**Density of states near the Fermi level and degree of spin polarisation near the Fermi level in a set of crystals of two elements**

Below are 14 crystals of two elements. Their density of states near the Fermi level and degree of spin polarisation near the Fermi level come from WC calculations carried out in FLEUR MaX-R8.1. The geometries come from an earlier relaxation with PBEsol.

| crystal | structure | DOS within 0.2 eV of the Fermi level (states/eV per atom) | degree of spin polarisation (%) |
|---|---|---|---|
| VO2 | rutile | 0.504 | 83.69 |
| MnB | Cmcm | 0.663 | 20.79 |
| Co5Cu | P-62m | 0.732 | 57.75 |
| Fe2Ni | cubic Laves | 0.873 | 32.55 |
| Ni3Cu4 | I4/mmm | 0.891 | 39.52 |
| ZrFe2 | cubic Laves | 0.935 | 16.39 |
| CoIr | P3m1 | 1.071 | 20.97 |
| Co5Ni | P2/m | 1.084 | 71.51 |
| FeCo | Cmme | 1.137 | 53.26 |
| ScCo2 | cubic Laves | 1.320 | 24.49 |
| CoW | CsCl type | 1.799 | 38.41 |
| TiTa2 | cubic Laves | 2.001 | 22.18 |
| CoO | rock salt | 2.021 | 69.88 |
| DyAl2 | cubic Laves | 4.818 | 86.01 |

Among these crystals, ZrFe2 has the lowest degree of spin polarisation near the Fermi level, 16.39 %, while that of DyAl2 is highest, 86.01 %. No clear link between degree of spin polarisation near the Fermi level and density of states near the Fermi level can be seen in these values.